Below are the electron affinity, ionisation energy and minimum direct gap of 7 films that contain oxygen. Each value comes from an LAK calculation carried out in VASP 6.6.1. The calculations use crystal structures that had already been relaxed with another method, PBEsol.

| crystal | crystal structure | film | electron affinity (eV) | ionisation energy (eV) | minimum direct gap (eV) |
|---|---|---|---|---|---|
| CdSnO3(001) | C2/m | 14.1 Å | 5.80 | 7.3 | 1.520 |
| TiSiO4(110) | Imm2 | 4.9 Å | 5.65 | 6.4 | 0.736 |
| MgV2O6(110) | C2/m | 6.5 Å | 4.89 | 7.9 | 3.004 |
| HfWO4(100) | P2_1 | 9.8 Å | 4.23 | 4.7 | 0.549 |
| Si2SeO3(0001) | – | 7 Å, Se at the surface | 3.87 | 6.8 | 2.923 |
| SiGeO4(001) | P2_1/c | 4.7 Å | 3.44 | 8.8 | 5.327 |
| CsInO2(11-20) | P6_3/mmc | 6.8 Å | 1.77 | 4.4 | 2.621 |

On the whole, the ionisation energy is higher where the minimum direct gap is larger, although the rule is not strict. Not every pair fits, however. Compared with TiSiO4(110), CsInO2(11-20) has the larger minimum direct gap, 2.621 eV against 0.736 eV, and still its ionisation energy of 4.4 eV is lower than the 6.4 eV of TiSiO4(110). The minimum direct gap ranges from 0.549 eV for HfWO4(100) up to 5.327 eV for SiGeO4(001).